The table below covers 6 crystals of space group R3m that contain selenium. Its columns give the lattice parameter a, formation energy, effective electron mass and effective hole mass. None of these values was measured. They come from r2SCAN+D4 calculations in VASP.

```
crystal,a (Å),formation energy (eV/atom),electron mass (mₑ),hole mass (mₑ)
GaSe,3.758,-0.68,0.1,0.32
BiSbSe3,4.089,-0.35,0.1,0.29
Zn4CdSe2S3,3.933,-0.89,0.2,0.41
InSbSe3,4.007,-0.48,0.2,0.54
Mg4CdSe2S3,4.101,-1.44,0.3,0.67
Be4CdSe2S3,3.629,-0.98,0.5,0.69
```

Knowing the effective hole mass of a crystal in this table does not tell you much about its lattice parameter a. The largest lattice parameter a belongs to Mg4CdSe2S3 (4.101 Å). The smallest lattice parameter a belongs to Be4CdSe2S3 (3.629 Å).